**The maximum atomic spin moment and band gap on the k-point mesh of crystals that contain strontium**

The following table presents calculated values of the maximum atomic spin moment and band gap on the k-point mesh for 7 crystals that contain strontium. The calculations were performed in VASP with r2SCAN. Structural relaxation had been carried out beforehand with PBE+U, and the resulting structures were used without further change. Zero stands for any gap under 0.1 eV. Unlike the other columns, the mean atomic mass is not calculated but is determined by the formula alone.

| crystal | structure | max. spin moment of an atom (μB) | gap on the k-point mesh (eV) | mean atomic mass (u) |
|---|---|---|---|---|
| Sr3VCr2O9 | P6_3/mmc | 2.3 | 0.00 | 37.5 |
| Sr3Ni2WO9 | P-3m1 | 1.2 | 0.00 | 47.2 |
| SrCr4CdO8 | Immm | 2.9 | 0.00 | 38.3 |
| Sr2Cr2CoO6 | I4/mmm | 3.5 | 0.00 | 39.5 |
| Sr4Cr2InO9 | Fmm2 | 2.4 | 0.00 | 44.6 |
| Sr3Ni2Sn4O14 | C2 | 1.9 | 0.61 | 46.9 |
| SrFeBO4 | Ccc2 | 3.9 | 2.57 | 31.2 |

The largest maximum atomic spin moment in the table belongs to SrFeBO4, at 3.9 μB, while the smallest is that of Sr3Ni2WO9, at 1.2 μB. The maximum atomic spin moment and the mean atomic mass tend to move in opposite directions: crystals with a larger maximum atomic spin moment mostly show a lower mean atomic mass. The tendency does not hold for Sr2Cr2CoO6 and Sr3VCr2O9. The maximum atomic spin moment is 3.5 μB for Sr2Cr2CoO6 and 2.3 μB for Sr3VCr2O9, but the mean atomic mass of Sr2Cr2CoO6, 39.5 u, is higher than the 37.5 u of Sr3VCr2O9.